**Crystals that contain nickel: Debye temperature, longitudinal speed of sound and mean nearest-neighbour distance**

This entry collects Debye temperature, longitudinal speed of sound and mean nearest-neighbour distance for 9 crystals that contain nickel. None of the values is measured: I calculated all of them in the unnamed plane-wave code with PBE.

```
crystal               elastic Debye temperature (K)  longitudinal speed of sound (km/s)  mean nearest-neighbour distance (Å)
MnNiO3 (R-3)                                  653.7                                 7.5                                1.901
NiRu5 (Pmn2_1)                                500.9                                 6.5                                2.623
Mn2NiO3 (P-3m1)                               464.4                                 6.3                                2.165
Mn7FeNi8 (Fmmm)                               355.7                                 5.3                                2.511
YNiSb (half-Heusler)                          336.8                                 4.9                                2.755
Zr4NiPd3Sn4 (P-43m)                           327.8                                 5.0                                2.707
NiPtW2 (Pmmm)                                 318.3                                 4.8                                2.631
Ni3SnPbS2 (R-3m)                              238.0                                 3.5                                2.366
NiRhPb4 (I422)                                177.1                                 3.0                                2.919
```

I find the highest longitudinal speed of sound for MnNiO3 and the lowest for NiRhPb4, at 7.5 km/s and 3.0 km/s respectively. A higher longitudinal speed of sound mostly goes with a higher Debye temperature in this table. Zr4NiPd3Sn4 has a higher longitudinal speed of sound than YNiSb (5.0 km/s against 4.9 km/s), yet its Debye temperature is lower: 327.8 K against 336.8 K. A mean longitudinal speed of sound of 6.4 km/s for the 3 crystals that contain manganese stands against a mean of 4.6 km/s for all others.